The following table brings together 6 point defects in crystals that contain germanium, with maximum shift of a host atom and density of states near the Fermi level for each, as calculated with rev-vdW-DF2 in the program VASP.

| crystal | crystal structure | defect | max. shift of a host atom (Å) | DOS within 0.4 eV of the Fermi level (states/eV per atom) |
|---|---|---|---|---|
| Si7GeC4 | P3m1 | Ge-on-Si antisite (site 3 of 7), cell of 36 atoms | 0.1 | 0.19 |
| Ge3Sn | P3m1 | Sn-on-Ge antisite (site 5 of 6), cell of 32 atoms | 0.1 | 0.18 |
| ScGeSbSe4 | R3m | Se vacancy (next to 3 Ge), cell of 27 atoms | 0.1 | 0.36 |
| GeSn | zinc blende | Sn interstitial, cell of 33 atoms | 0.2 | 0.23 |
| GaGe2SbTe5 | P3m1 | Ge-on-Te antisite (next to 3 Sb), cell of 36 atoms | 0.3 | 0.37 |
| PtGeSb2Te5 | P3m1 | Ge vacancy, cell of 35 atoms | 0.4 | 0.50 |

As a rule, crystals with a higher density of states near the Fermi level here also have a larger maximum shift of a host atom, though the pattern is not without exceptions. Not every crystal follows suit. Although the Se vacancy in ScGeSbSe4 exceeds the Sn interstitial in GeSn in density of states near the Fermi level, with 0.36 states/eV per atom against 0.23 states/eV per atom, its maximum shift of a host atom of 0.1 Å is smaller than that of the Sn interstitial in GeSn, which is 0.2 Å. A mean density of states near the Fermi level of 0.41 states/eV per atom for the 3 crystals that contain antimony stands against 0.20 states/eV per atom for all the others. The Sn-on-Ge antisite in Ge3Sn has the lowest density of states near the Fermi level in the table (0.18 states/eV per atom), and the Ge vacancy in PtGeSb2Te5 the highest (0.50 states/eV per atom).